**Crystals that contain copper: volume per atom, density and formation energy**

For 12 crystals that contain copper we calculated the volume per atom, density and formation energy with PBE, using VASP 6.6.1. The results are collected in the table below. The column for mean atomic mass requires no calculation, since it is fixed by the formula of each crystal.

| crystal | structure | mean atomic mass (u) | volume per atom (Å³) | density (g/cm³) | formation energy (eV/atom) |
|---|---|---|---|---|---|
| In2CuAu | Cmmm | 123 | 21.6 | 9.4 | −0.057 |
| GaNi2Cu2Ag3 | Pmmm | 80 | 14.2 | 9.3 | 0.037 |
| HfCuSb | half-Heusler | 121 | 22.3 | 9.0 | 0.276 |
| Al2Cu3Ag3 | R-3m | 71 | 15.0 | 7.8 | −0.045 |
| CuIr2S4 | spinel | 82 | 17.5 | 7.8 | −0.368 |
| TaCuS2 | P6_3mc | 77 | 16.5 | 7.8 | −0.766 |
| AlCu5 | C2/m | 57 | 12.4 | 7.7 | −0.091 |
| CuSn4 | I4/mmm | 108 | 24.5 | 7.3 | 0.088 |
| CuAuBr2 | P3m1 | 105 | 26.5 | 6.6 | −0.118 |
| Ba3Cu2As4 | C2/m | 93 | 28.2 | 5.5 | −0.715 |
| LuAl8Cu4 | I4/mmm | 50 | 15.2 | 5.4 | −0.287 |
| Cu6SbAsS8 | Pm | 52 | 19.3 | 4.5 | −0.209 |

Broadly speaking, the volume per atom follows the mean atomic mass: where one is higher, the other is usually larger. This tendency is not without exceptions. In2CuAu has a higher mean atomic mass than Ba3Cu2As4 (123 u against 93 u), yet its volume per atom is smaller (21.6 Å³ against 28.2 Å³). The largest volume per atom in the table is that of Ba3Cu2As4 (28.2 Å³), and the smallest is that of AlCu5 (12.4 Å³). Of the crystals in the table, 3 contain aluminium. Their mean volume per atom is 14.2 Å³, whereas the remaining crystals average 21.2 Å³.

As volumes from PBE usually exceed the measured values slightly, the resulting densities are expected to be slightly low.